**Calculated density of states near the Fermi level and surface energy for films that contain hafnium**

This table lists the density of states near the Fermi level and surface energy of 8 films that contain hafnium. All values were calculated with LDA in SIESTA.

| crystal | crystal structure | film | DOS within 0.2 eV of the Fermi level (states/eV per atom) | surface energy (J/m²) |
|---|---|---|---|---|
| ZrHfAs4(100) | Pmn2_1 | 5.5 Å | 0.4 | 1.59 |
| HfTaC2(110) | P4/mmm | 6.8 Å | 0.3 | 2.03 |
| Hf4ZnSn(010) | C2/m | 3.6 Å | 1.2 | 2.19 |
| Hf2Si(101) | I4/mcm | 4.0 Å | 0.9 | 2.57 |
| Hf4CN(100) | Cmmm | 7.6 Å | 0.7 | 2.88 |
| Hf2CN(10-10) | P-3m1 | 10.9 Å | 0.5 | 3.10 |
| HfTiN2(11-20) | P-6m2 | 9.0 Å | 0.6 | 3.36 |
| HfN(110) | rock salt | 11.3 Å | 0.4 | 3.37 |

Knowing the density of states near the Fermi level of a crystal in this table does not tell you much about its surface energy. The density of states near the Fermi level spans a range from 0.3 states/eV per atom for HfTaC2(110) to 1.2 states/eV per atom for Hf4ZnSn(010).